The table lists mean nearest-neighbour distance, degree of spin polarisation near the Fermi level and density of states near the Fermi level for 6 crystals of space group P6_3/mmc. All values were calculated with PBEsol in the unnamed plane-wave code.

```
crystal,mean nearest-neighbour distance (Å),degree of spin polarisation (%),DOS within 0.2 eV of the Fermi level (states/eV per atom)
MnNiGe,2.4029,11,0.659
Co,2.4437,64,0.894
AlNi3,2.4720,42,0.979
MnRuGe,2.4786,10,0.565
VCu3,2.5455,1,0.875
MgTi2,2.7413,10,1.767
```

The mean nearest-neighbour distance is largest for MgTi2 (2.7413 Å) and smallest for MnNiGe (2.4029 Å). Where the mean nearest-neighbour distance is larger, the degree of spin polarisation near the Fermi level is mostly lower. Co and MnNiGe break the trend. The mean nearest-neighbour distance is larger for Co (2.4437 Å) than for MnNiGe (2.4029 Å). The degree of spin polarisation near the Fermi level is higher for Co (64 %) than for MnNiGe (11 %).